### Calculated density of states near the Fermi level, surface energy and mean nearest-neighbour distance of films that contain carbon

The table below collects the calculated density of states near the Fermi level, surface energy and mean nearest-neighbour distance of 7 films that contain carbon, obtained with PBEsol in Quantum ESPRESSO.

```
crystal          crystal structure   film  DOS within 0.2 eV of the Fermi level (states/eV per atom)  surface energy (J/m²)  mean nearest-neighbour distance (Å)
Sc3CoC4(100)                  Immm  5.1 Å                                                       0.88                    2.5                                 1.81
Ta3NbC4(010)                  C2/m  4.7 Å                                                       0.63                    3.7                                 2.16
ZrWC2(11-20)                 P-6m2  9.1 Å                                                       0.62                    2.7                                 2.13
Zr3Hf2C2N3(010)               Immm  4.6 Å                                                       0.33                    1.9                                 2.19
HfTi2CN2(010)                 Imm2  8.7 Å                                                       0.28                    1.6                                 2.08
Zr4TaC5(110)                I4/mmm  6.9 Å                                                       0.16                    1.8                                 2.24
Si4C(11-20)                    R3m  5.2 Å                                                       0.16                    1.0                                 2.08
```

In general, a higher density of states near the Fermi level goes together with a higher surface energy, though not in every case. For Sc3CoC4(100), the density of states near the Fermi level of 0.88 states/eV per atom exceeds the 0.63 states/eV per atom of Ta3NbC4(010), yet its surface energy is lower, 2.5 J/m² against 3.7 J/m², contrary to the trend. The surface energy ranges from 1.0 J/m² for Si4C(11-20) to 3.7 J/m² for Ta3NbC4(010).